Point defects in crystals that contain yttrium: maximum atomic spin moment and density of states near the Fermi level

Below are calculated values of the maximum atomic spin moment and density of states near the Fermi level for 7 point defects in crystals that contain yttrium. The method throughout was PBEsol, run in VASP 6.6.1.

<table>
<tr><th>crystal</th><th>crystal structure</th><th>defect</th><th>max. spin moment of an atom (μB)</th><th>DOS within 0.4 eV of the Fermi level (states/eV per atom)</th></tr>
<tr><td>Y2CoRu3</td><td>R-3m</td><td>25% Hf</td><td>0.6</td><td>1.084</td></tr>
<tr><td>YFe3</td><td>R-3m</td><td>3.7% Co</td><td>2.0</td><td>1.044</td></tr>
<tr><td>YHfFe4</td><td>F-43m</td><td>Hf vacancy, cell of 23 atoms</td><td>1.8</td><td>1.026</td></tr>
<tr><td>YAl8Fe4</td><td>I4/mmm</td><td>Fe-on-Al antisite (14-fold site), cell of 26 atoms</td><td>2.4</td><td>0.640</td></tr>
<tr><td>YCo5</td><td>P6/mmm</td><td>3.33% Zn</td><td>1.5</td><td>1.394</td></tr>
<tr><td>YScFe4</td><td>F-43m</td><td>Sc vacancy, cell of 23 atoms</td><td>1.7</td><td>1.024</td></tr>
<tr><td>YNi5</td><td>P6/mmm</td><td>Sr-doped, cell of 36 atoms</td><td>0.3</td><td>1.248</td></tr>
</table>

By and large, the maximum atomic spin moment falls as the density of states near the Fermi level rises. Crystals whose density of states near the Fermi level is higher tend to have a maximum atomic spin moment that is smaller. YFe3 with 3.7% Co goes against this: its density of states near the Fermi level is higher than that of the Sc vacancy in YScFe4 (1.044 states/eV per atom against 1.024 states/eV per atom), yet its maximum atomic spin moment is larger (2.0 μB against 1.7 μB). The largest maximum atomic spin moment in the table belongs to the Fe-on-Al antisite in YAl8Fe4 (2.4 μB), and the smallest to Sr-doped YNi5 (0.3 μB).